**Computed maximum zone-centre phonon frequency without LO shift, minimum direct gap and Young's modulus for crystals of space group Fm-3m**

Calculations with PBEsol in VASP provided the maximum zone-centre phonon frequency without LO shift, minimum direct gap and Young's modulus of 8 crystals of space group Fm-3m, which are listed in the table below. The mean atomic mass requires no calculation, since it is determined by the formula alone.

```json
[
  {"crystal": "Cs2TaNbO6", "max. phonon at Γ, no LO shift (cm⁻¹)": 764.07, "minimum direct gap (eV)": 1.523, "mean atomic mass (u)": 63.6, "Young's modulus (GPa)": 301},
  {"crystal": "LiSbF6", "max. phonon at Γ, no LO shift (cm⁻¹)": 653.77, "minimum direct gap (eV)": 4.831, "mean atomic mass (u)": 30.3, "Young's modulus (GPa)": 42},
  {"crystal": "Ba2LiBrO6", "max. phonon at Γ, no LO shift (cm⁻¹)": 612.06, "minimum direct gap (eV)": 0.577, "mean atomic mass (u)": 45.7, "Young's modulus (GPa)": 123},
  {"crystal": "Rb2TiCl6", "max. phonon at Γ, no LO shift (cm⁻¹)": 329.41, "minimum direct gap (eV)": 2.125, "mean atomic mass (u)": 47.9, "Young's modulus (GPa)": 19},
  {"crystal": "Cs2LiBiCl6", "max. phonon at Γ, no LO shift (cm⁻¹)": 273.04, "minimum direct gap (eV)": 3.912, "mean atomic mass (u)": 69.4, "Young's modulus (GPa)": 29},
  {"crystal": "Cs2PbCl6", "max. phonon at Γ, no LO shift (cm⁻¹)": 262.56, "minimum direct gap (eV)": 1.323, "mean atomic mass (u)": 76.2, "Young's modulus (GPa)": 15},
  {"crystal": "MgAg6Cl8", "max. phonon at Γ, no LO shift (cm⁻¹)": 261.04, "minimum direct gap (eV)": 0.985, "mean atomic mass (u)": 63.7, "Young's modulus (GPa)": 24},
  {"crystal": "K2SnBr6", "max. phonon at Γ, no LO shift (cm⁻¹)": 213.70, "minimum direct gap (eV)": 1.035, "mean atomic mass (u)": 75.1, "Young's modulus (GPa)": 17}
]
```

A crystal with a higher Young's modulus usually also has a higher maximum zone-centre phonon frequency without LO shift, with some exceptions. One counterexample is Ba2LiBrO6, whose Young's modulus of 123 GPa is higher than that of LiSbF6 (42 GPa). Its maximum zone-centre phonon frequency without LO shift of 612.06 cm⁻¹ is nevertheless lower than the 653.77 cm⁻¹ found for LiSbF6.